Calculated formation energy, density and mean nearest-neighbour distance of crystals of three elements

For 12 crystals of three elements, the formation energy, density and mean nearest-neighbour distance listed here come from calculations with PBEsol, carried out in the unnamed code. One column stands apart: the mean atomic mass is read off the formula, not obtained from the calculations.

\begin{tabular}{lrrrrr}
\hline
crystal & structure & formation energy (eV/atom) & density (g/cm³) & mean atomic mass (u) & mean nearest-neighbour distance (Å) \\
\hline
GeSn4Te5 & R-3m & -0.2479 & 6.6 & 118.55 & 3.092 \\
LaNd3S4 & Pm-3m & -2.2559 & 6.2 & 87.48 & 2.856 \\
NbSbTe4 & Cmmm & 0.0174 & 6.2 & 120.84 & 2.790 \\
Hg2TeSe & R3m & -0.1632 & 8.0 & 151.94 & 2.695 \\
NaLiSe2 & P-6m2 & -0.8154 & 3.6 & 46.97 & 2.654 \\
AlCuSn & Ima2 & -0.0447 & 6.8 & 69.75 & 2.638 \\
Ga3In5Ni4 & P-43m & -0.1817 & 8.0 & 84.84 & 2.558 \\
W2MoSi6 & C222 & -0.4497 & 8.8 & 70.24 & 2.555 \\
ZrRuP & Pnma & -1.2210 & 8.3 & 74.42 & 2.501 \\
Si2Ge2Sn & Cm & 0.0674 & 4.5 & 64.03 & 2.435 \\
CsAgF3 & I4/mcm & -1.8742 & 5.7 & 59.55 & 2.310 \\
Ta3SiC2 & P6\_3/mmc & -0.6171 & 13.0 & 99.16 & 2.267 \\
\hline
\end{tabular}

The highest formation energy in the table belongs to Si2Ge2Sn, at 0.0674 eV/atom, while LaNd3S4 sits at the other end with −2.2559 eV/atom. Comparing the mean atomic mass with the formation energy reveals no obvious pattern among these crystals. A mean formation energy of −0.0751 eV/atom for the 3 crystals that contain tin stands against −0.8401 eV/atom for all the others.